# Maximum gap near the Fermi level, distance to the site's neighbours and substitution energy in point defects in crystals that contain silicon from calculations

The table below gives the maximum gap near the Fermi level, distance to the site's neighbours and substitution energy for 9 point defects in crystals that contain silicon. All numbers come from r2SCAN+D3(BJ)-ATM calculations run in the unnamed plane-wave code.

| crystal | crystal structure | defect | max. gap near the Fermi level (eV) | mean distance to neighbours (Å) | substitution energy (eV) |
|---|---|---|---|---|---|
| Si3N4 | P31c | Te-doped, cell of 28 atoms | 2.498 | 2.0497 | 8.56 |
| In2Si2O7 | Fd-3m | Sb-doped, cell of 44 atoms | 2.301 | 1.9601 | 5.99 |
| SiO2 | P4_2/mnm | B-doped, cell of 24 atoms | 6.150 | 1.9166 | 5.54 |
| MgSiO3 | Cmcm | B-doped, cell of 60 atoms | 5.238 | 1.9534 | 5.34 |
| SiC | P6_3mc | Sb-doped, cell of 32 atoms | 2.513 | 2.0562 | 5.18 |
| SiGe5N8 | Pm | In-doped, cell of 28 atoms | 2.794 | 2.0354 | 3.01 |
| SrSiO3 | cubic perovskite | Ge-doped, cell of 40 atoms | 3.223 | 1.8912 | 2.87 |
| MgSiP2 | I-42d | Be-doped, cell of 40 atoms | 1.612 | 2.2756 | 0.97 |
| CdSiAs2 | I-42d | Hg-doped, cell of 40 atoms | 1.067 | 2.6418 | 0.61 |

Hg-doped CdSiAs2 has a distance to the site's neighbours of 2.6418 Å. This is the largest distance to the site's neighbours in the table. Ge-doped SrSiO3 has the smallest distance to the site's neighbours, at 1.8912 Å. The columns for distance to the site's neighbours and maximum gap near the Fermi level show a trend. The maximum gap near the Fermi level mostly decreases as the distance to the site's neighbours increases. One exception can be seen when Sb-doped SiC is compared with Sb-doped In2Si2O7. Sb-doped SiC has the larger distance to the site's neighbours, 2.0562 Å against 1.9601 Å. But its maximum gap near the Fermi level is larger, 2.513 eV against 2.301 eV. A mean distance to the site's neighbours of 1.9303 Å is found for the 4 crystals that contain oxygen. The remaining crystals give a mean of 2.2117 Å. In distance to the site's neighbours, B-doped SiO2 and Ge-doped SrSiO3 are very close, at 1.9166 Å and 1.8912 Å. In maximum gap near the Fermi level, they are far apart, at 6.150 eV and 3.223 eV.

Two conditions apply to the defects. They are neutral. Their energies are taken relative to the pure elements, with which atoms are exchanged.